# Calculated heat capacities at 300 K for crystals of space group Immm

For 11 crystals of space group Immm we calculated the heat capacities at 300 K with PET-OMAD-S, using UPET 0.3.1, and the results are collected in the following table. Unlike the other columns, the mean atomic mass is not calculated here but taken from the formula.

| crystal | mean atomic mass (u) | isobaric heat capacity at 300 K (J/(K·mol of atoms)) |
|---|---|---|
| SiGe3O8 | 31.2 | 16.78 |
| Ca2CuO3 | 31.9 | 21.36 |
| ZrTi2C3 | 37.2 | 18.23 |
| RbO | 50.7 | 23.22 |
| WSn3O8 | 55.7 | 20.60 |
| TiTa2C3 | 74.3 | 18.16 |
| Ca2CdPd2 | 81.1 | 24.54 |
| ZrTa2C3 | 81.5 | 18.53 |
| Rb6TeSe2 | 88.7 | 25.44 |
| NbPd2 | 101.9 | 24.32 |
| Cu2Pt | 107.4 | 24.67 |

The heat capacity at 300 K spans from 16.78 J/(K·mol of atoms) for SiGe3O8 to 25.44 J/(K·mol of atoms) for Rb6TeSe2. As a rule of thumb for this table, the heat capacity at 300 K is higher in crystals whose mean atomic mass is higher.

TiTa2C3 and Ca2CuO3 go against this. Although TiTa2C3 has the higher mean atomic mass of the two, 74.3 u against 31.9 u, its heat capacity at 300 K is lower, 18.16 J/(K·mol of atoms) against 21.36 J/(K·mol of atoms). ZrTa2C3 and RbO are another exception: ZrTa2C3 has the higher mean atomic mass (81.5 u against 50.7 u), yet its heat capacity at 300 K is lower, at 18.53 J/(K·mol of atoms) compared with 23.22 J/(K·mol of atoms).